This table contains 12 point defects in crystals that contain barium. For each, the maximum atomic spin moment and outward shift of the neighbours were calculated with r2SCAN in VASP.

\begin{tabular}{lrrrr}
\hline
crystal & crystal structure & defect & max. spin moment of an atom (μB) & mean outward shift of neighbours (Å) \\
\hline
BaCl2 & Pnma & Cl vacancy (12-fold site), cell of 23 atoms & 0.02 & -0.06 \\
Ba2BiSbCl2O4 & Amm2 & Cl vacancy (4-fold site), cell of 29 atoms & 0.04 & 0.00 \\
Ba2ZnWO6 & Fm-3m & Ba vacancy, cell of 39 atoms & 0.11 & 0.06 \\
BaAlBO3F2 & P-62c & Ba vacancy, cell of 47 atoms & 0.16 & 0.11 \\
BaS & rock salt & Ba vacancy, cell of 31 atoms & 0.17 & 0.17 \\
BaTiO3 & Pm & O vacancy (next to 1 Ti), cell of 29 atoms & 0.24 & 0.31 \\
BaO & rock salt & Ba vacancy, cell of 31 atoms & 0.25 & 0.26 \\
Ba3MgNb2O9 & P-3m1 & Ba vacancy (site 1 of 2), cell of 29 atoms & 0.37 & 0.02 \\
Ba2HfTiO6 & P4mm & O vacancy (next to 1 Ti), cell of 29 atoms & 0.60 & 0.36 \\
Ba2SrWO6 & R-3 & W-on-Ba antisite, cell of 30 atoms & 1.48 & -0.25 \\
Ba3Mn2O8 & R-3m & Ba vacancy (6-fold site), cell of 25 atoms & 1.64 & 0.10 \\
BaYCo2O5 & P4/mmm & Ba vacancy, cell of 35 atoms & 2.68 & 0.06 \\
\hline
\end{tabular}

Ordering the crystals by outward shift of the neighbours gives no recognisable order in the maximum atomic spin moment.